Scope: 11 crystals of space group Pbcn that contain oxygen. Quantities: formation energy, volume per atom and density. Method: SevenNet-0, run in SevenNet. Mean atomic mass is derived from the formula, not from the calculations.

```json
[
  {"crystal": "TiO2", "formation energy (eV/atom)": -3.0720, "volume per atom (Å³)": 10.502, "mean atomic mass (u)": 26.62, "density (g/cm³)": 4.209},
  {"crystal": "SnO2", "formation energy (eV/atom)": -1.6728, "volume per atom (Å³)": 12.382, "mean atomic mass (u)": 50.24, "density (g/cm³)": 6.737},
  {"crystal": "SiO2", "formation energy (eV/atom)": -2.5776, "volume per atom (Å³)": 7.895, "mean atomic mass (u)": 20.03, "density (g/cm³)": 4.212},
  {"crystal": "TaAlO4", "formation energy (eV/atom)": -2.9597, "volume per atom (Å³)": 10.285, "mean atomic mass (u)": 45.32, "density (g/cm³)": 7.317},
  {"crystal": "In2O3", "formation energy (eV/atom)": -1.5763, "volume per atom (Å³)": 12.860, "mean atomic mass (u)": 55.53, "density (g/cm³)": 7.170},
  {"crystal": "PbO2", "formation energy (eV/atom)": -0.8642, "volume per atom (Å³)": 14.461, "mean atomic mass (u)": 79.73, "density (g/cm³)": 9.155},
  {"crystal": "Ga2O3", "formation energy (eV/atom)": -1.8007, "volume per atom (Å³)": 9.801, "mean atomic mass (u)": 37.49, "density (g/cm³)": 6.352},
  {"crystal": "NbAlO4", "formation energy (eV/atom)": -2.7717, "volume per atom (Å³)": 10.388, "mean atomic mass (u)": 30.65, "density (g/cm³)": 4.899},
  {"crystal": "Al2O3", "formation energy (eV/atom)": -2.9558, "volume per atom (Å³)": 8.570, "mean atomic mass (u)": 20.39, "density (g/cm³)": 3.951},
  {"crystal": "GeO2", "formation energy (eV/atom)": -1.6218, "volume per atom (Å³)": 9.513, "mean atomic mass (u)": 34.88, "density (g/cm³)": 6.088},
  {"crystal": "Y2O3", "formation energy (eV/atom)": -3.5304, "volume per atom (Å³)": 14.484, "mean atomic mass (u)": 45.16, "density (g/cm³)": 5.178}
]
```

The extremes of density are 9.155 g/cm³ for PbO2 and 3.951 g/cm³ for Al2O3. The mean atomic mass and the density tend to rise together. Where the mean atomic mass is higher, the density is mostly higher. Compare TiO2 and SiO2. The mean atomic mass is 26.62 u for TiO2 and 20.03 u for SiO2, and the density is 4.209 g/cm³ for TiO2 and 4.212 g/cm³ for SiO2. The crystal with the higher mean atomic mass thus has the lower density, against the tendency. The series SiO2 4.212 g/cm³, GeO2 6.088 g/cm³, SnO2 6.737 g/cm³, PbO2 9.155 g/cm³ replaces one element by the next one down its group. The density increases at every step. The mean atomic mass of TaAlO4, 45.32 u, is close to that of Y2O3, 45.16 u. Their densities differ clearly: 7.317 g/cm³ against 5.178 g/cm³.